## Computed bulk modulus and mean nearest-neighbour distance for crystals of space group Fmmm

For 14 crystals of space group Fmmm, bulk modulus and mean nearest-neighbour distance were calculated with EAM, using LAMMPS 22 Jul 2025. The results are tabulated below.

```
crystal	bulk modulus (GPa)	mean nearest-neighbour distance (Å)
TaW4	282.8	2.741
W6Mo	304.7	2.739
W5Mo2	298.4	2.737
Ti3W4	188.0	2.736
AgW4	238.6	2.731
TiW4	243.8	2.730
Ti2W5	221.2	2.729
WMo6	271.6	2.729
TiMo4	218.4	2.716
AgMo4	197.4	2.716
Fe2Co3Pd3	176.5	2.621
Fe2Co3Pt3	200.1	2.583
Fe2Co3Ni3	160.5	2.508
Fe3Co2	183.7	2.453
```

Bulk modulus and mean nearest-neighbour distance tend to rise together: where bulk modulus is higher, mean nearest-neighbour distance is usually larger. An exception: Ti2W5 has a higher bulk modulus than Ti3W4 (221.2 GPa, 188.0 GPa), while its mean nearest-neighbour distance of 2.729 Å is smaller than the 2.736 Å of Ti3W4. Likewise, WMo6 does not follow the tendency when set against AgW4. Its bulk modulus is higher (271.6 GPa compared with 238.6 GPa), and still its mean nearest-neighbour distance is smaller (2.729 Å compared with 2.731 Å). The series Fe2Co3Ni3 2.508 Å, Fe2Co3Pd3 2.621 Å, Fe2Co3Pt3 2.583 Å shows no steady trend in mean nearest-neighbour distance. Mean nearest-neighbour distance ranges from 2.453 Å for Fe3Co2 to 2.741 Å for TaW4.